A table of computed mean nearest-neighbour distance and Debye temperature for crystals of three elements

We report the mean nearest-neighbour distance and Debye temperature of 10 crystals of three elements. All values were computed with MACE-MPA-0 in MACE.

```json
[
  {"crystal": "LuAl2N3", "structure": "Immm", "mean nearest-neighbour distance (Å)": 2.07, "elastic Debye temperature (K)": 637.2},
  {"crystal": "TaNbSi", "structure": "P3m1", "mean nearest-neighbour distance (Å)": 2.56, "elastic Debye temperature (K)": 217.5},
  {"crystal": "TiVSi", "structure": "half-Heusler", "mean nearest-neighbour distance (Å)": 2.57, "elastic Debye temperature (K)": 258.8},
  {"crystal": "Cu3AuSn4", "structure": "P2/m", "mean nearest-neighbour distance (Å)": 2.66, "elastic Debye temperature (K)": 193.4},
  {"crystal": "Pd5PtSi3", "structure": "Amm2", "mean nearest-neighbour distance (Å)": 2.46, "elastic Debye temperature (K)": 305.4},
  {"crystal": "Si5Sn2C", "structure": "Cmm2", "mean nearest-neighbour distance (Å)": 2.20, "elastic Debye temperature (K)": 301.5},
  {"crystal": "La3ScO6", "structure": "Cm", "mean nearest-neighbour distance (Å)": 2.23, "elastic Debye temperature (K)": 355.2},
  {"crystal": "RbBiSe2", "structure": "R-3m", "mean nearest-neighbour distance (Å)": 3.12, "elastic Debye temperature (K)": 180.4},
  {"crystal": "Li8IrO6", "structure": "P6_3cm", "mean nearest-neighbour distance (Å)": 1.95, "elastic Debye temperature (K)": 433.0},
  {"crystal": "LiHgO", "structure": "P4/mmm", "mean nearest-neighbour distance (Å)": 2.18, "elastic Debye temperature (K)": 255.2}
]
```

LuAl2N3 has the highest Debye temperature in the table, at 637.2 K. RbBiSe2 has the lowest, at 180.4 K. A larger mean nearest-neighbour distance usually goes with a lower Debye temperature in this set. The trend does not hold for Pd5PtSi3 and LiHgO. Pd5PtSi3 has a mean nearest-neighbour distance of 2.46 Å, which is larger than the 2.18 Å of LiHgO. Its Debye temperature of 305.4 K is still higher than the 255.2 K of LiHgO.